For 10 crystals of space group R3m, the mean nearest-neighbour distance and maximum zone-centre phonon frequency without LO shift were calculated with PET-MAD-S 1.6+D3(BJ), using UPET, and are listed below.

| crystal | mean nearest-neighbour distance (Å) | max. phonon at Γ, no LO shift (cm⁻¹) |
|---|---|---|
| ScBi2SbTe6 | 3.008 | 228 |
| Bi3SbTe3Se3 | 2.975 | 183 |
| Sb2TeSe2 | 2.901 | 194 |
| CdHgTeSe | 2.708 | 163 |
| InSe | 2.643 | 233 |
| ZnSnSe2 | 2.542 | 253 |
| MoSe2 | 2.524 | 355 |
| AlInAsP | 2.463 | 377 |
| ZnSnN2 | 2.032 | 666 |
| ZnSnO3 | 2.028 | 600 |

In the table, the mean nearest-neighbour distance of ScBi2SbTe6 (3.008 Å) is the largest, and that of ZnSnO3 (2.028 Å) the smallest. The mean nearest-neighbour distance and the maximum zone-centre phonon frequency without LO shift tend to move in opposite directions: where the mean nearest-neighbour distance is larger, the maximum zone-centre phonon frequency without LO shift is mostly lower. The tendency does not hold for ScBi2SbTe6 compared with CdHgTeSe. Although the mean nearest-neighbour distance of ScBi2SbTe6 is larger, at 3.008 Å against 2.708 Å, its maximum zone-centre phonon frequency without LO shift of 228 cm⁻¹ is higher than the 163 cm⁻¹ of CdHgTeSe.